The ionisation energy, electron affinity and minimum direct gap given here for 14 films that contain oxygen are computed values. They come from HSE06 calculations carried out with VASP 6.6.1. All calculations start from structures that PBEsol had already relaxed.

| crystal | crystal structure | film | ionisation energy (eV) | electron affinity (eV) | minimum direct gap (eV) |
|---|---|---|---|---|---|
| Cu2O(111) | Pn-3m | 9.7 Å | 5.674 | 3.75 | 1.92 |
| Ti3S2O4(001) | – | 7 Å, S at the surface | 7.471 | 5.41 | 2.06 |
| MgZnO2(100) | Pmmn | 9.0 Å | 5.869 | 3.45 | 2.42 |
| Mg3ZnO4(11-20) | R-3m | 6.0 Å | 5.802 | 2.87 | 2.94 |
| SnSiO4(010) | Cmmm | 9.7 Å | 8.098 | 5.20 | 3.02 |
| YCuO2(11-20) | R-3m | 7.0 Å | 4.832 | 1.54 | 3.40 |
| AlInO3(010) | Cc | 6.1 Å | 7.543 | 3.95 | 3.62 |
| TeO2(100) | P4_32_12 | 9.6 Å | 6.479 | 2.62 | 3.94 |
| GeO2(100) | rutile | 8.9 Å | 9.813 | 5.87 | 3.98 |
| TiO2(010) | Pbca | 9.2 Å | 8.974 | 4.80 | 4.19 |
| NbInO4(001) | P2/c | 7.7 Å | 7.619 | 3.43 | 4.23 |
| TiGeO4(001) | I4_1/a | 10.2 Å | 8.320 | 4.18 | 4.41 |
| MgO(10-10) | wurtzite | 8.6 Å | 6.555 | 2.23 | 4.47 |
| Si2N2O(010) | Cmc2_1 | 8.3 Å | 7.467 | 3.00 | 4.56 |

The ionisation energy of GeO2(100) is the highest in this set, at 9.813 eV. At the other end, YCuO2(11-20) has an ionisation energy of 4.832 eV. Sorting by electron affinity roughly sorts the crystals by ionisation energy as well. Where the electron affinity is larger, the ionisation energy is usually higher. The trend does not hold for Cu2O(111) and MgO(10-10). Cu2O(111) has a larger electron affinity than MgO(10-10) (3.75 eV and 2.23 eV). Its ionisation energy of 5.674 eV is still lower than the 6.555 eV of MgO(10-10).